Summary of maximum zone-centre phonon frequency without LO shift and shear modulus for crystals of space group R3m

Listed are 10 crystals of space group R3m with their maximum zone-centre phonon frequency without LO shift and shear modulus, as calculated by PET-OMat-S+D3(BJ) in UPET. Calculations of this kind do not show whether all of these crystals can be made, and some of them exist only on paper.

| crystal | max. phonon at Γ, no LO shift (cm⁻¹) | shear modulus (GPa) |
|---|---|---|
| CdPbTe2 | 166 | 8 |
| BiSb3Te4S2 | 216 | 15 |
| LuAgTeSe | 152 | 17 |
| ScSb3Te2Se4 | 255 | 20 |
| ScSb3Te3Se3 | 255 | 22 |
| BiPTe2Se | 292 | 23 |
| Al2SbAs | 364 | 32 |
| MoTeS | 427 | 35 |
| TiSiC2 | 757 | 64 |
| ZnSiN2 | 1012 | 92 |

At the ends of the range of the shear modulus stand ZnSiN2 (92 GPa) and CdPbTe2 (8 GPa). The maximum zone-centre phonon frequency without LO shift and the shear modulus tend to rise together, with a higher maximum zone-centre phonon frequency without LO shift usually accompanied by a higher shear modulus. The tendency does not hold for CdPbTe2 compared with LuAgTeSe. With maximum zone-centre phonon frequency without LO shift values of 166 cm⁻¹ and 152 cm⁻¹, their shear moduli are 8 GPa and 17 GPa, so the shear modulus of CdPbTe2 is lower. A mean shear modulus of 20 GPa is obtained for the 7 crystals that contain tellurium, compared with 63 GPa for the rest.